We calculated the volume per atom and density for 12 crystals of space group R-3c using MACE-MPA-0 in MACE 0.3.16, and the results are gathered in the table. Keep in mind that the mean atomic mass is simply worked out from the formula and is not an output of the calculations.

```
crystal    volume per atom (Å³)  mean atomic mass (u)  density (g/cm³)
Cs6I4O                     51.5                 120.1            3.870
Cs6Br4O                    45.4                 103.0            3.771
LuScSe3                    27.1                  91.4            5.594
Cs6Cl4O                    40.8                  86.8            3.535
Al5Ir                      14.8                  54.5            6.133
GdMnO3                     11.8                  52.0            7.316
Sr3LiIrO6                  14.1                  50.7            5.981
GdAlO3                     10.5                  46.4            7.324
SrZrO3                     14.4                  45.4            5.216
NbCuO3                     11.6                  40.9            5.865
Ca4PdO6                    13.1                  33.0            4.185
K3CO3F                     17.1                  24.5            2.380
```

Crystals with a larger volume per atom tend to have a lower density, though the trend has exceptions. There are exceptions, Cs6I4O among them. Its volume per atom (51.5 Å³) is larger than that of K3CO3F (17.1 Å³), while its density (3.870 g/cm³) is higher than that of K3CO3F (2.380 g/cm³). Cs6I4O is the denser of the two even though its volume per atom is larger than that of K3CO3F. The reason is that its atoms are heavier on average, 120.1 u against 24.5 u, and density is mean atomic mass divided by volume per atom. At 51.5 Å³, Cs6I4O tops the table in volume per atom, while GdAlO3 sits at the bottom with 10.5 Å³.